Below you'll find the densities of 15 crystals of space group Pm-3m. Everything was calculated in VASP at the LAK level. Just to be clear, the mean atomic mass comes from the formula, not from the calculations.

| crystal | mean atomic mass (u) | density (g/cm³) |
|---|---|---|
| Y3MgO | 61 | 4.37 |
| Ca3SnO | 51 | 3.69 |
| TaNb3C4 | 63 | 9.21 |
| Al4P3N | 27 | 3.13 |
| Sc3InO | 53 | 4.83 |
| Al8Pt7Ru | 105 | 12.10 |
| Ta3AlC | 116 | 12.11 |
| Li4ClF3 | 15 | 2.38 |
| Pb4Te3Se | 161 | 7.43 |
| Ca3PbO | 69 | 4.87 |
| Ta3NbC4 | 85 | 12.48 |
| Sc3AlO | 36 | 3.43 |
| Sc3GaO | 44 | 4.33 |
| Mg3SnO4 | 32 | 4.45 |
| S | 32 | 3.02 |

The range of density runs from 2.38 g/cm³ for Li4ClF3 up to 12.48 g/cm³ for Ta3NbC4. There's a general trend here: the higher the mean atomic mass, the higher the density, more or less. It doesn't hold for Ca3SnO compared with Mg3SnO4. Its mean atomic mass is higher (51 u against 32 u), yet its density, at 3.69 g/cm³, is lower than that of Mg3SnO4, at 4.45 g/cm³. For Ca3SnO, the heavier atoms would point to a higher density, but they are spread out more, 22.951 Å³ per atom versus 11.918 Å³ for Mg3SnO4. With density being mean atomic mass over volume per atom, that makes Ca3SnO the less dense one. Here's a clean series where only one element changes down the group: Sc3AlO 3.43 g/cm³, Sc3GaO 4.33 g/cm³, Sc3InO 4.83 g/cm³. Density climbs at each step. If you split off the 3 crystals that contain carbon, their average density is 11.27 g/cm³, compared with 4.84 g/cm³ for the others.